## Point defects in crystals that contain selenium: substitution energy, distance to the site's neighbours and change in volume per atom

The table lists the substitution energy, distance to the site's neighbours and change in volume per atom of 9 point defects in crystals that contain selenium, calculated with PBEsol in the unnamed plane-wave code.

```
crystal      crystal structure                      defect  substitution energy (eV)  mean distance to neighbours (Å)  change in volume (%)
PtTeSe                      Cm   S-doped, cell of 27 atoms                      0.15                             2.44                -0.181
Cu2ZnSnSe4               I-42m  Au-doped, cell of 32 atoms                      0.72                             2.55                 1.504
NiCu2SnSe4                 I-4  Ga-doped, cell of 32 atoms                     -0.45                             2.44                -1.567
HfCu2Se3                  C2/m   P-doped, cell of 24 atoms                      0.78                             2.52                -1.792
Ti3SeS2                     Cm  Sn-doped, cell of 36 atoms                      4.58                             2.66                 2.723
CuAgHgSiSe4                I-4  Bi-doped, cell of 32 atoms                      0.72                             2.85                 1.655
MgZn6Te2Se5                R3m  Fe-doped, cell of 42 atoms                      1.60                             2.52                -0.381
Cu3PSe4                 Pmn2_1  Pd-doped, cell of 32 atoms                      0.42                             2.45                 0.616
Zn4BeTe2Se3               Imm2  Ga-doped, cell of 30 atoms                      1.25                             2.63                 1.361
```

The table shows a tendency for distance to the site's neighbours and change in volume per atom to increase together: where the distance to the site's neighbours is larger, the change in volume per atom is mostly larger. P-doped HfCu2Se3 and S-doped PtTeSe run against this tendency. The distance to the site's neighbours of P-doped HfCu2Se3 is larger (2.52 Å against 2.44 Å), yet its change in volume per atom is smaller (-1.792 % against -0.181 %). Among the crystals listed, Sn-doped Ti3SeS2 has the largest change in volume per atom (2.723 %) and P-doped HfCu2Se3 the smallest (-1.792 %).